The table below lists the lattice parameter a and formation energy of 9 crystals of space group I4/mmm that contain nitrogen. All values were calculated with LDA in SIESTA.

```
crystal   a (Å)  formation energy (eV/atom)
Nb4CN2    4.371                      −1.254
MgN2      3.228                      −0.284
Sc2InN3   3.181                      −1.742
Hf2Nb3N5  3.106                      −1.963
Hf2W3N5   3.076                      −1.249
Hf2Mo3N5  3.073                      −1.447
Sc2AlN3   3.072                      −2.224
Hf2Ti3N5  3.053                      −2.425
Ti2NbN3   3.012                      −2.156
```

The crystal with the highest formation energy is MgN2 (−0.284 eV/atom), and the one with the lowest formation energy is Hf2Ti3N5 (−2.425 eV/atom). The lattice parameter a and the formation energy tend to go together here. In most cases, a crystal whose lattice parameter a is larger also has a formation energy that is higher, although there can be exceptions.

Sc2InN3 does not follow this pattern. Its lattice parameter a of 3.181 Å is larger than the 3.076 Å of Hf2W3N5, yet its formation energy, −1.742 eV/atom, is lower than that of Hf2W3N5 (−1.249 eV/atom). Looking only at the lattice parameter a, we could hardly tell MgN2 (3.228 Å) from Sc2InN3 (3.181 Å). Their formation energy, however, is clearly different, with −0.284 eV/atom for MgN2 and −1.742 eV/atom for Sc2InN3.